## Computed maximum shift of a host atom and defect formation energy, point defects in crystals that contain potassium

The table lists the maximum shift of a host atom and defect formation energy of 9 point defects in crystals that contain potassium, calculated with PBE in the unnamed code.

\begin{tabular}{lrrrr}
\hline
crystal & crystal structure & defect & max. shift of a host atom (Å) & defect formation energy (eV) \\
\hline
KNaH2S2 & Pm & K interstitial, cell of 37 atoms & 2.3 & 0.69 \\
K2BaSi4 & Ima2 & K vacancy (10-fold site), cell of 27 atoms & 1.6 & 1.10 \\
KSn2Cl5 & I4/mcm & Li interstitial, cell of 33 atoms & 0.8 & -0.76 \\
KCrO2 & C2/m & H interstitial, cell of 33 atoms & 0.5 & 2.01 \\
KBa3Ru2O9 & P6\_3/mmc & O vacancy (6-fold site), cell of 29 atoms & 0.4 & 2.49 \\
K4Na2Al2As3P & Cm & Na vacancy, cell of 23 atoms & 0.3 & 1.35 \\
K2GeAs2 & Ibam & Ge vacancy, cell of 29 atoms & 0.2 & 3.16 \\
K2TaNbO6 & P4/mmm & K vacancy, cell of 39 atoms & 0.1 & 4.05 \\
K2RuMoO6 & P4/mmm & K vacancy, cell of 29 atoms & 0.0 & 2.79 \\
\hline
\end{tabular}

No crystal in the table exceeds the maximum shift of a host atom of the K interstitial in KNaH2S2, 2.3 Å, and none falls below that of the K vacancy in K2RuMoO6, 0.0 Å. Most crystals with a higher defect formation energy have a smaller maximum shift of a host atom, with some exceptions. Compare the K interstitial in KNaH2S2 and the Li interstitial in KSn2Cl5. With 0.69 eV, the defect formation energy of the K interstitial in KNaH2S2 is higher than the -0.76 eV of the Li interstitial in KSn2Cl5, yet its maximum shift of a host atom, 2.3 Å, is larger than 0.8 Å. The 4 crystals that contain oxygen have a mean maximum shift of a host atom of 0.2 Å, the others one of 1.0 Å.